### Table of band gap and formation energy for crystals that contain magnesium

Calculations with PBEsol in GPAW 26.7.0 gave the band gap and formation energy shown here. The table contains 9 crystals that contain magnesium.

| crystal | structure | band gap (eV) | formation energy (eV/atom) |
|---|---|---|---|
| Mg3CoSi2O8 | Pmc2_1 | 0.0 | -2.487 |
| Mg5HgO6 | Cmmm | 0.0 | -2.224 |
| Mg12BiAs6P | R-3m | 0.0 | -0.385 |
| Mg3Pd3As4 | P-43m | 0.0 | -0.289 |
| Li3Mg2Bi2 | C2/m | 0.0 | -0.173 |
| Mg4In2SbAs | P4/mmm | 0.0 | -0.152 |
| La2Mg5Cd3 | C222 | 0.0 | -0.093 |
| Mg3Cu5 | C222 | 0.0 | -0.020 |
| LuMg | WC type | 0.0 | 0.096 |

The formation energy ranges from -2.487 eV/atom for Mg3CoSi2O8 to 0.096 eV/atom for LuMg. In this table, the band gap does not follow the formation energy in any clear way.